Band gap and surface energy of films that contain lead

For 8 films that contain lead, we collect here the band gap and surface energy as obtained from PBE calculations carried out in FLEUR.

| crystal | crystal structure | film | band gap (eV) | surface energy (J/m²) |
|---|---|---|---|---|
| CaPbO2(100) | Pmma | 4.9 Å | 2.10 | 0.25 |
| PbTe(001) | rock salt | 6.6 Å | 1.26 | 0.11 |
| Pb2TeS(110) | P4/mmm | 6.3 Å | 0.96 | 0.06 |
| PbSe(110) | rock salt | 13.2 Å | 0.96 | 0.29 |
| PbS(001) | rock salt | 15.0 Å | 0.87 | 0.19 |
| MgPb(10-10) | R-3m | 9.3 Å | 0.00 | 0.45 |
| Li2SnPb(110) | Heusler | 5.0 Å | 0.00 | 0.42 |
| PbBi(110) | P4/mmm | 12.5 Å | 0.00 | 0.32 |

Crystals with a higher surface energy tend to have a smaller band gap. Not every pair follows this pattern. Although CaPbO2(100) has a higher surface energy than Pb2TeS(110), 0.25 J/m² versus 0.06 J/m², its band gap of 2.10 eV is larger than that of Pb2TeS(110), which is 0.96 eV.